The table that follows gathers 10 films with (11-20) faces together with their electron affinity and minimum direct gap. The values are not measured but calculated, with r2SCAN as implemented in the unnamed plane-wave code. I did not relax the structures with the method used for the properties but beforehand, with PBE.

```
crystal            crystal structure             film  electron affinity (eV)  minimum direct gap (eV)
RbScO2(11-20)               P6_3/mmc            4.9 Å                    0.85                    2.300
LaAgO2(11-20)               P6_3/mmc            7.7 Å                    1.62                    2.824
NaLaSeO(11-20)                   R3m            4.0 Å                    1.92                    3.198
LiNbO3(11-20)                    R3c            5.2 Å                    3.34                    3.833
Sn4PbTe2S3(11-20)                R3m            4.3 Å                    3.44                    1.417
Ge3Sn(11-20)                     R3m  6.4 Å, H-capped                    3.64                    1.449
GaAlSb2(11-20)                   R3m           13.2 Å                    3.99                    1.042
GaIn4Sb5(11-20)                  R3m            7.0 Å                    4.33                    0.820
CoAgO2(11-20)               P6_3/mmc            7.2 Å                    4.56                    0.169
GaInSe3(11-20)                   R3c           13.6 Å                    5.27                    0.882
```

On the whole, crystals with a larger electron affinity have a smaller minimum direct gap, although there are exceptions. I note an exception in LiNbO3(11-20) and RbScO2(11-20). Although LiNbO3(11-20) has a larger electron affinity (3.34 eV) than RbScO2(11-20) (0.85 eV), its minimum direct gap of 3.833 eV is larger than the 2.300 eV found for RbScO2(11-20).

No crystal in the table exceeds LiNbO3(11-20) in minimum direct gap (3.833 eV), and none falls below CoAgO2(11-20) (0.169 eV). The 5 crystals that contain oxygen have a mean minimum direct gap of 2.465 eV, the others one of 1.122 eV.